GPAW 26.7.0 calculations with PBE0@PBE give the electron affinity, band gap and ionisation energy listed here for 13 films that contain silicon. All geometries come from an earlier relaxation with PBE.

```json
[
  {"crystal": "SnSiO4(010)", "crystal structure": "Cmmm", "film": "13.0 Å", "electron affinity (eV)": 5.213, "band gap (eV)": 3.80, "ionisation energy (eV)": 9.01},
  {"crystal": "SiGeO4(010)", "crystal structure": "Cmmm", "film": "9.3 Å", "electron affinity (eV)": 4.795, "band gap (eV)": 4.52, "ionisation energy (eV)": 9.31},
  {"crystal": "ZnSiN2(11-20)", "crystal structure": "R3m", "film": "4.6 Å", "electron affinity (eV)": 3.939, "band gap (eV)": 3.02, "ionisation energy (eV)": 6.96},
  {"crystal": "Si2P2O(010)", "crystal structure": "Cmc2_1", "film": "6.4 Å", "electron affinity (eV)": 3.620, "band gap (eV)": 2.55, "ionisation energy (eV)": 6.17},
  {"crystal": "LaNbSi2O8(100)", "crystal structure": "I-4m2", "film": "7.0 Å", "electron affinity (eV)": 3.575, "band gap (eV)": 5.14, "ionisation energy (eV)": 8.71},
  {"crystal": "HfSiO4(110)", "crystal structure": "I4_1/amd", "film": "4.7 Å", "electron affinity (eV)": 3.051, "band gap (eV)": 6.45, "ionisation energy (eV)": 9.50},
  {"crystal": "Si5Ge(11-20)", "crystal structure": "P3m1", "film": "7.8 Å, H-capped", "electron affinity (eV)": 2.924, "band gap (eV)": 2.51, "ionisation energy (eV)": 5.44},
  {"crystal": "MgSiN2(11-20)", "crystal structure": "P3m1", "film": "4.7 Å", "electron affinity (eV)": 2.896, "band gap (eV)": 3.52, "ionisation energy (eV)": 6.42},
  {"crystal": "SiGe(110)", "crystal structure": "zinc blende", "film": "11.9 Å, H-capped", "electron affinity (eV)": 2.883, "band gap (eV)": 2.33, "ionisation energy (eV)": 5.22},
  {"crystal": "SiGe5(100)", "crystal structure": "I-4m2", "film": "8.1 Å, H-capped", "electron affinity (eV)": 2.850, "band gap (eV)": 2.36, "ionisation energy (eV)": 5.21},
  {"crystal": "ZrSiO4(110)", "crystal structure": "I4_1/amd", "film": "7.1 Å", "electron affinity (eV)": 2.553, "band gap (eV)": 6.88, "ionisation energy (eV)": 9.44},
  {"crystal": "Si3Ge(11-20)", "crystal structure": "P3m1", "film": "3.9 Å, H-capped", "electron affinity (eV)": 2.042, "band gap (eV)": 4.31, "ionisation energy (eV)": 6.36},
  {"crystal": "MgSiO3(10-11)", "crystal structure": "R-3", "film": "7.9 Å", "electron affinity (eV)": 1.727, "band gap (eV)": 5.56, "ionisation energy (eV)": 7.29}
]
```

- The band gap is largest for ZrSiO4(110), at 6.88 eV, and smallest for SiGe(110), at 2.33 eV.
- The ionisation energy and the band gap tend to rise together: a higher ionisation energy mostly comes with a larger band gap.
- Compare SnSiO4(010) and MgSiO3(10-11): the ionisation energy is higher for SnSiO4(010) (9.01 eV, against 7.29 eV), but the band gap is smaller (3.80 eV, against 5.56 eV).
- SiGeO4(010) and ZrSiO4(110) have nearly the same ionisation energy, 9.31 eV and 9.44 eV, but their band gap differs clearly: 4.52 eV against 6.88 eV.
- Among the 7 crystals that contain oxygen, the mean band gap is 4.99 eV. Among the others it is 3.01 eV.